**Crystals that contain rhodium: elastic constant C11, volume per atom and elastic constant C12**

This covers 10 crystals that contain rhodium. The elastic constant C11, volume per atom and elastic constant C12 in the table were all obtained from PBEsol calculations in the unnamed code.

```
crystal,C11 (GPa),volume per atom (Å³),C12 (GPa)
Rh2WMo (P4/mmm),624,14.350,98.9
V6CoRh (Pm-3),436,12.632,131.7
Pt5Rh (P4/mmm),422,14.777,208.2
TiMnRhGe (F-43m),378,12.905,152.4
Al4CuRh5 (P4/mmm),335,13.004,150.4
Co3Rh (Cu3Au type),310,11.352,184.2
Ti3Rh2Mo (P4/mmm),274,14.712,197.2
Al4Ni3Rh (P4/mmm),220,12.134,162.5
Al3Rh (Cu3Au type),217,14.182,112.8
In6Rh (P4/mmm),79,23.373,53.1
```

The volume per atom and the elastic constant C12 don't appear to be related in any obvious way here. Of all the crystals listed, In6Rh has the largest volume per atom and Co3Rh the smallest volume per atom: 23.373 Å³ and 11.352 Å³, respectively.